Survey of density of states near the Fermi level, Fermi velocity and volume per atom across crystals that contain aluminium

This table reports calculated density of states near the Fermi level, Fermi velocity and volume per atom for 11 crystals that contain aluminium. All values come from LDA calculations performed in GPAW.

```
crystal    structure  DOS within 0.2 eV of the Fermi level (states/eV per atom)  mean Fermi velocity (×10⁵ m/s)  volume per atom (Å³)
ZnAlGe          P4mm                                                      0.382                            11.2                 16.82
MnAlPd2      Heusler                                                      0.497                             5.9                 13.72
AlWMoC          P3m1                                                      0.572                             3.5                 12.65
YAlAg2       Heusler                                                      0.360                             6.7                 18.50
VAl           P4/mmm                                                      0.703                             3.6                 13.54
AlCuAg          P3m1                                                      0.297                             9.3                 14.09
AlNi2Cu       P4/mmm                                                      0.242                             4.7                 10.79
NbAl        I4_1/amd                                                      0.527                             4.4                 16.12
AlCuAgPt        Pmmm                                                      0.379                             6.9                 13.82
LuAl3     Cu3Au type                                                      0.307                             7.7                 17.32
Al2CoNi       P4/mmm                                                      0.547                             4.0                 11.20
```

In the majority of cases, the crystals of larger volume per atom are also those of higher Fermi velocity. An exception is YAlAg2. Its volume per atom (18.50 Å³) is larger than that of AlCuAg (14.09 Å³), yet its Fermi velocity, 6.7 ×10⁵ m/s, is lower than the 9.3 ×10⁵ m/s of AlCuAg. The tendency is also not borne out by VAl and AlNi2Cu. In this case the crystal with the larger volume per atom, VAl at 13.54 Å³ versus 10.79 Å³, has the lower Fermi velocity, 3.6 ×10⁵ m/s against 4.7 ×10⁵ m/s. The largest volume per atom in the table belongs to YAlAg2, with 18.50 Å³. At the other end of the range lies AlNi2Cu, with 10.79 Å³.